### Minimum direct gap, volume per atom, effective electron mass and formation energy across a set of crystals that contain zinc

Using the unnamed code with r2SCAN, the minimum direct gap, volume per atom, effective electron mass and formation energy were calculated for 13 crystals that contain zinc, and the results are gathered in the table.

| crystal | minimum direct gap (eV) | volume per atom (Å³) | electron mass (mₑ) | formation energy (eV/atom) |
|---|---|---|---|---|
| ZnAg2GeSe2S2 (Fmm2) | 0.44 | 23.08 | 0.111 | −0.41 |
| Zn2HgTe2Se (P3m1) | 0.47 | 28.80 | 0.052 | −0.48 |
| ZnAg2SnS4 (Pmn2_1) | 0.82 | 22.97 | 0.154 | −0.51 |
| ZnCd3HgSe5 (Cm) | 0.68 | 27.64 | 0.071 | −0.67 |
| Zn2Cd2HgS5 (R3m) | 1.05 | 23.09 | 0.144 | −0.74 |
| Zn3CdSeS3 (Amm2) | 1.61 | 21.73 | 0.169 | −0.88 |
| ZnS (wurtzite) | 2.78 | 19.59 | 0.197 | −1.00 |
| Zn3Be2SeS4 (I-4m2) | 3.35 | 18.01 | 0.465 | −1.01 |
| Mg2ZnCd2S5 (Imm2) | 2.52 | 23.05 | 0.221 | −1.19 |
| ZnAlNO (Pca2_1) | 2.74 | 11.01 | 0.305 | −1.69 |
| TiZn2PbO6 (R3) | 2.14 | 11.22 | 0.445 | −1.90 |
| Zn3AlInO6 (R3m) | 1.87 | 11.43 | 0.272 | −2.05 |
| ZnPbF4 (Cmc2_1) | 5.42 | 13.89 | 0.862 | −2.58 |

- At one end of the range sits ZnPbF4, with a minimum direct gap of 5.42 eV. At the other end is ZnAg2GeSe2S2, with 0.44 eV.
- Looking down the table, the crystals with a larger minimum direct gap mostly show a larger effective electron mass as well.
- ZnS does not fit this tendency: its minimum direct gap is larger than that of TiZn2PbO6 (2.78 eV against 2.14 eV), yet its effective electron mass is smaller (0.197 mₑ against 0.445 mₑ).
- On average, the minimum direct gap comes to 0.73 eV for the 3 crystals that contain mercury and to 2.37 eV for the others.